The maximum gap near the Fermi level, maximum shift of a host atom and outward shift of the neighbours of point defects in crystals that contain aluminium

The table lists 16 point defects in crystals that contain aluminium with their maximum gap near the Fermi level, maximum shift of a host atom and outward shift of the neighbours. All values were calculated with PBE in VASP 6.6.1.

```
crystal      crystal structure                                                                   defect  max. gap near the Fermi level (eV)  max. shift of a host atom (Å)  mean outward shift of neighbours (Å)
Al2PN                       Cm  P vacancy, −2.25% biaxial strain in the (10-10) plane, cell of 31 atoms                                0.22                          0.388                                 -0.23
AlIn2N3                   P3m1                        In-on-Al antisite (site 1 of 2), cell of 36 atoms                                0.26                          0.226                                  0.22
Al2Ga4As3P3                 Cm                                P vacancy (site 1 of 3), cell of 35 atoms                                0.36                          0.576                                 -0.19
Al2InSb3                  P3m1                               Al vacancy (site 2 of 2), cell of 23 atoms                                0.38                          0.305                                 -0.22
AlGaInN3                  P3m1                        Ga-on-Al antisite (site 1 of 2), cell of 36 atoms                                0.58                          0.059                                  0.06
AlGaIn2N4                 P3m1                                      Al-on-Ga antisite, cell of 32 atoms                                0.62                          0.058                                 -0.05
AlGa4InP6                 P3m1                        In-on-Ga antisite (site 2 of 4), cell of 36 atoms                                0.96                          0.143                                  0.14
LiAl5S8                  F-43m                               S vacancy (next to 4 Al), cell of 27 atoms                                1.12                          0.475                                  0.00
InAlN2                  Pmc2_1                                      Al-on-In antisite, cell of 32 atoms                                1.34                          0.220                                 -0.21
Li2Al3AgO6                C2/m                                O vacancy (site 3 of 3), cell of 35 atoms                                1.46                          0.173                                  0.00
Al3NO3                    R-3m                                              O vacancy, cell of 27 atoms                                2.22                          0.133                                 -0.03
Al2GaInO6                   Cm                O vacancy (next to 2 Al, 1 Ga and 1 In), cell of 29 atoms                                2.35                          0.316                                 -0.03
Al5GaN6                     R3                               Al vacancy (site 1 of 3), cell of 47 atoms                                2.68                          0.225                                  0.22
AlGa3O6                     R3                                      Ga-on-Al antisite, cell of 40 atoms                                2.92                          0.073                                  0.06
AlN                   wurtzite                                             Al vacancy, cell of 35 atoms                                3.11                          0.221                                  0.20
Al3GaO6                     Cm                               Al vacancy (site 3 of 3), cell of 29 atoms                                3.71                          0.400                                  0.24
```

The maximum gap near the Fermi level does not follow the maximum shift of a host atom in any clear way here. The 3 crystals that contain phosphorus have a mean maximum shift of a host atom of 0.369 Å. The others have a mean of 0.222 Å.